**Calculated density and mean nearest-neighbour distance for crystals of three elements**

We calculated the density and mean nearest-neighbour distance of 8 crystals of three elements with r2SCAN+D3(BJ). The calculations were run in VASP, and the results are collected in the table below. The mean atomic mass is not a result of the calculations. It follows directly from the chemical formula.

```
crystal,density (g/cm³),mean nearest-neighbour distance (Å),mean atomic mass (u)
Ba2TeS (P4/mmm),4.705,3.371,109
La2AsN (P4/mmm),6.251,2.895,92
Hg6PbTe7 (R3m),7.492,2.848,165
HfTeSe (P6_3mc),7.609,2.750,128
Mo4Te5Se3 (Pm),7.332,2.652,105
Sn2SO3 (R-3m),5.381,2.174,53
CuSe2O5 (C2/c),4.621,1.732,38
SeCO (R3m),2.612,1.345,36
```

- As a rule, crystals with a higher mean atomic mass also have a larger mean nearest-neighbour distance, though the tendency is not strict.
- One exception is Hg6PbTe7. Its mean atomic mass is higher than that of Ba2TeS (165 u against 109 u), yet its mean nearest-neighbour distance is smaller (2.848 Å against 3.371 Å).
- The largest mean nearest-neighbour distance in the table belongs to Ba2TeS (3.371 Å). The smallest mean nearest-neighbour distance belongs to SeCO (1.345 Å).